Table of work function and density of states near the Fermi level for films that contain niobium

Calculations with LDA in VASP gave the work function and density of states near the Fermi level shown here for 10 films that contain niobium. The calculations used structures previously relaxed with PBE.

\begin{tabular}{lrrrr}
\hline
crystal & crystal structure & film & work function (eV) & DOS within 0.2 eV of the Fermi level (states/eV per atom) \\
\hline
NbC(001) & rock salt & 17.9 Å & 4.043 & 0.40 \\
TaNbSe8(100) & P422 & 12.0 Å & 5.466 & 0.43 \\
NbN(110) & zinc blende & 16.8 Å & 4.499 & 0.48 \\
TiNbO4(100) & Cmmm & 13.4 Å & 5.199 & 0.50 \\
Ta2NbGe6(001) & C222 & 20.4 Å & 4.665 & 0.57 \\
NbP(11-20) & WC type & 10.0 Å & 4.311 & 0.59 \\
TiNbSi4(110) & F222 & 4.2 Å & 4.376 & 0.77 \\
TaNbC(11-20) & P3m1 & 6.3 Å & 3.789 & 0.95 \\
Nb3W2Mo(11-20) & P3m1 & 4.6 Å & 4.673 & 1.23 \\
Ti2Nb5(110) & C2/m & 13.5 Å & 4.374 & 1.56 \\
\hline
\end{tabular}

Between density of states near the Fermi level and work function there is no evident correlation here. TaNbC(11-20) has the smallest work function in the table, at 3.789 eV. The largest work function, 5.466 eV, is found for TaNbSe8(100).